### Calculated elastic constant C13, Drude plasma energy, c-axis product of resistivity and mean free path and lattice parameter a for crystals of space group I4/mmm that contain germanium

For 6 crystals of space group I4/mmm that contain germanium, the table gives the elastic constant C13, Drude plasma energy, c-axis product of resistivity and mean free path and lattice parameter a as calculated with PBEsol in the unnamed plane-wave code.

```
crystal  C13 (GPa)  Drude plasma energy (eV)  c-axis product of resistivity and mean free path (×10⁻¹⁶ Ω m²)   a (Å)
Ru2Ge3      123.78                       4.4                                                           15.28  3.1849
TiVGe        99.96                       3.8                                                           15.64  3.5626
WGe2         95.62                       3.4                                                           14.96  3.3047
TiTaGe       86.42                       4.1                                                           15.59  3.7639
ZrTiGe       67.92                       4.1                                                           20.76  3.8140
SrGe4        41.18                       6.4                                                           30.90  4.8806
```

The elastic constant C13 ranges from 41.18 GPa for SrGe4 to 123.78 GPa for Ru2Ge3. On the whole, the elastic constant C13 is lower where the lattice parameter a is larger. TiVGe goes against this tendency. Its lattice parameter a is larger than that of WGe2 (3.5626 Å against 3.3047 Å), yet its elastic constant C13, 99.96 GPa, is higher than the 95.62 GPa of WGe2.